For 14 crystals that contain oxygen, elastic constant C13, volume per atom and elastic constant C11 were calculated with MACE-MPA-0 in MACE 0.3.16, and the table gives the results.

| crystal | structure | C13 (GPa) | volume per atom (Å³) | C11 (GPa) |
|---|---|---|---|---|
| TaNbB2O8 | I-4m2 | 178.0 | 9.13 | 439.5 |
| RbLaSi2O6 | P4/mmm | 160.5 | 10.53 | 277.1 |
| Mg2ZnCdO4 | R-3m | 88.7 | 10.72 | 247.2 |
| HfNb3O8 | R-3m | 252.8 | 10.76 | 383.9 |
| ZrHfTaO6 | P3m1 | 233.6 | 10.89 | 387.4 |
| LuHf2TaO8 | I-4 | 86.0 | 11.51 | 361.2 |
| ZnPtO2 | R-3m | 71.3 | 11.88 | 160.0 |
| Zn2CuO3 | P6_3mc | 95.3 | 12.22 | 172.9 |
| Zn3CdO4 | R3m | 79.6 | 13.46 | 165.9 |
| ScInCdO4 | R3m | 80.6 | 14.22 | 192.0 |
| KLiBi2O6 | R3 | 33.5 | 14.37 | 120.7 |
| Ba2CrSi2O8 | P4bm | 43.0 | 15.05 | 162.1 |
| Sr3TiO5 | I4/mcm | 53.9 | 15.73 | 115.1 |
| LaIn2BiO6 | P-3m1 | 102.0 | 15.88 | 182.6 |

Crystals with a higher elastic constant C11 mostly have a higher elastic constant C13 as well. An exception is LuHf2TaO8. Its elastic constant C11, 361.2 GPa, is higher than that of LaIn2BiO6, 182.6 GPa, but its elastic constant C13, 86.0 GPa, is lower than the 102.0 GPa of LaIn2BiO6. The elastic constant C11 averages 396.0 GPa among the 3 crystals that contain tantalum and 198.1 GPa among the rest. The elastic constant C11 is highest for TaNbB2O8 and lowest for Sr3TiO5.